The table below lists mean nearest-neighbour distance and surface energy for 6 films with (110) faces that contain carbon, all calculated at the SevenNet-l3i5 level with SevenNet.

```
crystal       crystal structure   film  mean nearest-neighbour distance (Å)  surface energy (J/m²)
TaC(110)            zinc blende  3.4 Å                                 2.03                    2.0
NbC(110)            zinc blende  5.1 Å                                 2.07                    1.8
TaVC2(110)               P4/mmm  6.5 Å                                 2.09                    1.8
Zr4TaC5(110)             I4/mmm  4.6 Å                                 2.22                    1.6
Hf2CN(110)               P4/mmm  6.8 Å                                 2.25                    1.6
Zr2CO(110)               P4/mmm  4.6 Å                                 2.27                    1.1
```

Where the surface energy is higher, the mean nearest-neighbour distance is usually smaller. For mean nearest-neighbour distance, the range runs from 2.03 Å for TaC(110) up to 2.27 Å for Zr2CO(110).